For 7 crystals that contain copper, the formation energy, effective electron mass, volume per atom and Young's modulus were calculated in SIESTA at the WC level and are listed below.

\begin{tabular}{lrrrrr}
\hline
crystal & structure & formation energy (eV/atom) & electron mass (mₑ) & volume per atom (Å³) & Young's modulus (GPa) \\
\hline
LaCuO2 & P6\_3/mmc & -2.39 & 0.797 & 17.798 & 77.87 \\
ScInCu2O4 & P-3m1 & -1.85 & 0.470 & 13.219 & 96.60 \\
Al2CuAuSe4 & I-4 & -0.48 & 0.091 & 23.132 & 44.11 \\
Ga3CuP2Se2 & P-4m2 & -0.39 & 0.065 & 21.334 & 95.38 \\
CuAg3I4 & P-43m & -0.34 & 0.165 & 31.607 & 18.03 \\
CuAsS2 & P3m1 & -0.22 & 0.141 & 18.106 & 88.30 \\
CuAuI2 & P3m1 & -0.05 & 0.090 & 30.442 & 24.12 \\
\hline
\end{tabular}

As a general tendency, a higher Young's modulus goes with a smaller volume per atom in this table. Against the tendency, Ga3CuP2Se2 shows a higher Young's modulus than LaCuO2 (95.38 GPa vs. 77.87 GPa), while its volume per atom is larger (21.334 Å³ vs. 17.798 Å³). Of all entries, ScInCu2O4 has the highest Young's modulus at 96.60 GPa, while CuAg3I4 has the lowest at 18.03 GPa.